Calculated band gap, ionisation energy and electron affinity of films that contain indium

Table below has 13 films that contain indium. Columns: band gap, ionisation energy and electron affinity. All values calculated with PBE+D3 in CP2K. Structures were relaxed beforehand with a different method, PBE.

| crystal | crystal structure | film | band gap (eV) | ionisation energy (eV) | electron affinity (eV) |
|---|---|---|---|---|---|
| In2PN(11-20) | P3m1 | 3.9 Å | 1.5 | 5.451 | 3.905 |
| InAlSb2(11-20) | R3m | 4.5 Å | 1.2 | 4.964 | 3.731 |
| Al2Ga2InAs5(010) | Cm | 8.2 Å | 1.2 | 5.126 | 3.952 |
| GaInAsP(010) | Cm | 6.2 Å | 1.0 | 5.410 | 4.362 |
| GaInSb2(11-20) | R3m | 4.5 Å | 1.0 | 4.893 | 3.858 |
| AlGaInN3(11-20) | P3m1 | 9.9 Å | 1.0 | 5.321 | 4.357 |
| GaInAs2(11-20) | R3m | 8.4 Å | 0.9 | 4.955 | 4.012 |
| GaIn4As3P2(100) | Imm2 | 8.5 Å | 0.9 | 5.012 | 4.113 |
| GaInSbP(11-20) | R3m | 8.6 Å | 0.9 | 4.823 | 3.959 |
| AlGaInAs3(010) | – | 10 Å, As at the surface | 0.8 | 4.940 | 4.144 |
| In3Sb2P(11-20) | P3m1 | 6.8 Å | 0.5 | 4.783 | 4.292 |
| Al5Ga5In5Sb6As9(010) | – | 10 Å, Sb at the surface | 0.3 | 4.339 | 4.063 |
| InCuO2(11-20) | R-3m | 5.0 Å | 0.2 | 4.672 | 4.440 |

The band gap of In2PN(11-20) is the largest here, 1.5 eV. That of InCuO2(11-20) is the smallest, 0.2 eV. Trend: higher ionisation energy, larger band gap. It holds for most rows, not all. GaIn4As3P2(100) is an exception with respect to GaInSb2(11-20). Its ionisation energy is higher (5.012 eV against 4.893 eV), but its band gap is smaller (0.9 eV against 1.0 eV). GaInAsP(010) and InAlSb2(11-20) are another exception. GaInAsP(010) has the higher ionisation energy (5.410 eV against 4.964 eV), but its band gap is smaller (1.0 eV against 1.2 eV).